**Crystals that contain selenium: bulk modulus and shear modulus**

We calculated the bulk modulus and shear modulus of 14 crystals that contain selenium with PET-OMat-S+D3(BJ), using UPET 0.3.1, and collected the results in the table below.

```
crystal              bulk modulus (GPa)  shear modulus (GPa)
K2Se (antifluorite)                  20                    7
GaIn5Te2Se4 (Cm)                     26                   15
GaSb3Te5Se (Pm)                      33                   14
Hf2TeSeS2 (Pm)                       34                   25
Sb4Te5Se (R-3m)                      36                   19
HfSn2SeS5 (Cm)                       37                   22
Mg4Zn4Te7Se (Pm)                     42                   14
ZnAl2Se4 (I-4)                       44                   28
W2Te3Se (P-6m2)                      50                   34
Mo2TeSe3 (P-3m1)                     53                   32
Cd2SeS (I-42d)                       54                   15
W2MoTe3Se3 (Cm)                      56                   36
WSe2 (P6_3/mmc)                      57                   37
Zn2SeS (P-4m2)                       69                   31
```

There is a clear tendency here. Where the shear modulus is higher, the bulk modulus is usually higher too. The tendency does not hold for Hf2TeSeS2 and Cd2SeS. With 25 GPa, Hf2TeSeS2 has a higher shear modulus than Cd2SeS (15 GPa), while its bulk modulus, 34 GPa, is lower than that of Cd2SeS (54 GPa).